For 11 crystals that contain palladium, the degree of spin polarisation near the Fermi level, maximum atomic spin moment and formation energy were calculated with PBEsol. The program used was VASP. The table below shows the results.

| crystal | structure | degree of spin polarisation (%) | max. spin moment of an atom (μB) | formation energy (eV/atom) |
|---|---|---|---|---|
| CeHgPd | P-62m | 47.98 | 0.368 | -0.60 |
| Fe4CoPd5 | P4/mmm | 62.77 | 2.873 | -0.01 |
| MnCoPd6 | P4/mmm | 42.32 | 3.815 | -0.06 |
| FeCo2Pd5 | Pm | 66.10 | 2.996 | 0.01 |
| CoNiPdPt | Pm | 63.48 | 1.897 | -0.02 |
| MnPd2Pt2Ru3 | Pmmm | 20.03 | 1.979 | 0.01 |
| Ni4Pd | R-3m | 77.18 | 0.681 | 0.07 |
| Ho2ZnPd | P4/mmm | 82.04 | 3.520 | -0.65 |
| Mn2PdPt | F-43m | 16.35 | 3.628 | 0.06 |
| Fe2Pd | C2/c | 68.49 | 2.718 | 0.08 |
| Fe2Ni2PdPt3 | Pmmm | 55.45 | 3.115 | -0.16 |

In this table, the maximum atomic spin moment and the degree of spin polarisation near the Fermi level show no clear relation. Ho2ZnPd has the highest degree of spin polarisation near the Fermi level, 82.04 %. Mn2PdPt has the lowest, 16.35 %. Split the table in two groups. The 3 crystals that contain manganese have a mean degree of spin polarisation near the Fermi level of 26.23 %, and all others have a mean of 65.44 %.